# Results for crystals that contain sulfur: minimum direct gaps

This table contains 13 crystals that contain sulfur. Their minimum direct gaps were not taken from experiment but calculated with TASK in GPAW. Prior to these calculations, all structures were relaxed with r2SCAN+D3(BJ). No calculation is required for the mean atomic mass, which is fixed by the formula.

| crystal | structure | minimum direct gap (eV) | mean atomic mass (u) |
|---|---|---|---|
| Sb4Te4SeS | P2/m | 0.589 | 110.8 |
| Bi2S3 | Pnnm | 1.385 | 102.8 |
| ZrHf2Se3S3 | P3m1 | 1.762 | 86.8 |
| WS2 | P6_3/mmc | 2.004 | 82.7 |
| GeSnSe3S | P3m1 | 1.181 | 76.7 |
| SnSeS | P6_3mc | 1.856 | 76.6 |
| WMo3Se2S6 | Cm | 1.658 | 68.5 |
| Sb2S3 | Pnma | 2.086 | 67.9 |
| SnS2 | CdI2 type | 2.712 | 60.9 |
| P2S3 | P2_1/c | 2.866 | 31.6 |
| C4S3Cl4 | P-1 | 2.396 | 26.0 |
| H2C7S6 | P-1 | 1.466 | 18.6 |
| H3C4S | P2_1/c | 3.147 | 10.4 |

A tendency is seen for the minimum direct gap to be smaller where the mean atomic mass is higher. Against this tendency, the minimum direct gap of WS2 (2.004 eV) is larger than that of H2C7S6 (1.466 eV), even though the mean atomic mass of WS2 (82.7 u) is higher than that of H2C7S6 (18.6 u).